Calculated densities of states near the Fermi level, crystals that contain titanium

The table covers 10 crystals that contain titanium. Their densities of states near the Fermi level were not measured but calculated, using revPBE as implemented in Elk 10.4.9. Relaxed structures were taken from prior PBEsol calculations. Mean atomic masses were taken from the formulas, not from the calculations.

```
crystal	structure	DOS within 0.2 eV of the Fermi level (states/eV per atom)	mean atomic mass (u)
TiW	CsCl type	1.6	115.85
HfTi	CsCl type	2.1	113.18
Ti3Hg	Cu3Au type	1.2	86.05
TiWC	P3m1	0.3	81.24
TiCu	P4/nmm	0.6	55.71
TiNi	P4/nmm	1.2	53.28
Zr2TiN3	P-3m1	0.3	45.39
TiAl2	fluorite	0.6	33.94
TiAl3	Cu3Au type	0.6	32.20
TiB2	P6/mmm	0.1	23.16
```

- HfTi came out with the highest density of states near the Fermi level (2.1 states/eV per atom), while TiB2 had the lowest (0.1 states/eV per atom).
- A higher density of states near the Fermi level tended to go with a higher mean atomic mass in this table.
- An example that did not follow was TiAl2 against TiWC. The density of states near the Fermi level was 0.6 states/eV per atom for TiAl2 and 0.3 states/eV per atom for TiWC, yet the mean atomic mass of TiAl2 (33.94 u) was lower than that of TiWC (81.24 u).